A table of 18 crystals of 5 elements is given below, with the effective hole mass and band gap of each. These quantities were computed with PBE, and ABINIT 10.8.3 was used for the calculations. Band gaps calculated with PBE are usually smaller than measured ones.

```
crystal	hole mass (mₑ)	band gap (eV)
Al3Ga2Sb2As2P (Cm)	0.296	0.3
MgZnCd6Se5S3 (Cm)	0.308	0.8
Al3Ga2SbAs2P2 (Cm)	0.338	0.8
Al2CuAgSe2S2 (P1)	0.543	1.2
ScAlGaInN4 (Cm)	0.629	1.9
YScAlInN4 (Cm)	0.643	1.5
AlGa2AsPN (C222_1)	0.661	0.7
ScAlGaBP4 (P1)	0.753	0.9
ZrSi3GeSnN8 (Pm)	1.856	1.9
HfTiSiGeO8 (I-4m2)	2.274	2.7
Li2Al2SiGe3O12 (P1)	2.408	3.6
KBe2BO3F2 (R32)	2.666	6.1
Na2AlInSi4O12 (C2)	2.759	4.3
Li2In2SiGe3O12 (P1)	2.760	2.7
MgZnSiGeO6 (R3)	2.831	3.5
NaLiTaNbO6 (R3)	2.990	3.3
ZrTiSiSnO8 (I-4m2)	3.674	2.5
Na2AlGaSi4O12 (C2)	5.108	4.6
```

A larger band gap mostly goes with a larger effective hole mass in this table, but not in every case. The trend does not hold everywhere. Compared with ZrTiSiSnO8, Li2Al2SiGe3O12 has a larger band gap (3.6 eV against 2.5 eV), but its effective hole mass is smaller (2.408 mₑ against 3.674 mₑ). A further exception is found for KBe2BO3F2 and NaLiTaNbO6. The larger band gap is held by KBe2BO3F2 (6.1 eV against 3.3 eV), yet its effective hole mass is smaller: 2.666 mₑ compared with 2.990 mₑ for NaLiTaNbO6. A mean effective hole mass of 3.052 mₑ is found for the 9 crystals that contain oxygen, and one of 0.670 mₑ for all the others.